Calculated values of the volume per atom and density of states near the Fermi level for 11 crystals that contain cobalt are summarized below. The calculations used PBE as implemented in CP2K.

| crystal | volume per atom (Å³) | DOS within 0.2 eV of the Fermi level (states/eV per atom) |
|---|---|---|
| CoPt3Ge4 (Pm) | 16.00 | 0.4 |
| Ga2Co (P4/mmm) | 14.65 | 0.5 |
| Ti3CoSi3Ge (Pm) | 14.49 | 0.6 |
| Hf2CoNi2Si4 (Imm2) | 15.56 | 0.7 |
| LaCo2Si2 (I4/mmm) | 16.21 | 0.8 |
| CoN (zinc blende) | 9.65 | 0.8 |
| TiCoNiSi2 (I-4m2) | 12.88 | 0.8 |
| AlCo2Sb (Pmn2_1) | 14.38 | 0.8 |
| TiAlCoMo (Pmmm) | 14.11 | 1.1 |
| TaNbCoRu5 (Immm) | 14.48 | 1.2 |
| Sc2Co (I4/mcm) | 18.59 | 1.2 |

Within this table, the density of states near the Fermi level and the volume per atom show no clear relation. It should be kept in mind that these calculations do not establish whether every crystal listed can be made. Some exist only on paper.